For 12 crystals that contain tantalum, the table shows the maximum zone-centre phonon frequency without LO shift and volume per atom. These were obtained from SevenNet-0 calculations in SevenNet 0.13.0. The mean atomic mass is not a result of the calculations. It follows from the formula.

```
crystal           max. phonon at Γ, no LO shift (cm⁻¹)  volume per atom (Å³)  mean atomic mass (u)
Li4YTaO6 (C2)                                      723                  10.5                    33
Y2TaNbO8 (P2)                                      774                  12.7                    48
HfTi2TaO8 (C2/m)                                   647                  11.6                    49
SrTaO3 (I4/mcm)                                    769                  13.5                    63
TaO2 (rutile)                                      606                  12.0                    71
TaNbN2 (P-3m1)                                     555                  11.0                    75
TiTa5C6 (C2/m)                                     624                  11.1                    85
Ta3Mo3N4 (P4mm)                                    557                  11.8                    89
TiTa (Cmmm)                                        132                  17.7                   114
Ta2C (CdI2 type)                                   557                  14.0                   125
Ta6CN2 (P312)                                      549                  13.7                   125
TaPbSe2 (P-6m2)                                    238                  24.9                   137
```

In most cases, a higher maximum zone-centre phonon frequency without LO shift goes with a lower mean atomic mass. Compare Ta3Mo3N4 with TaNbN2. The maximum zone-centre phonon frequency without LO shift is higher for Ta3Mo3N4 (557 cm⁻¹) than for TaNbN2 (555 cm⁻¹). Still, the mean atomic mass of Ta3Mo3N4 is higher, at 89 u against 75 u. Compare TaNbN2 with Ta6CN2. Their values of maximum zone-centre phonon frequency without LO shift are close, at 555 cm⁻¹ and 549 cm⁻¹. Their values of mean atomic mass are not: 75 u and 125 u. Some of these crystals exist only on paper. Calculations like these do not show whether they can be made.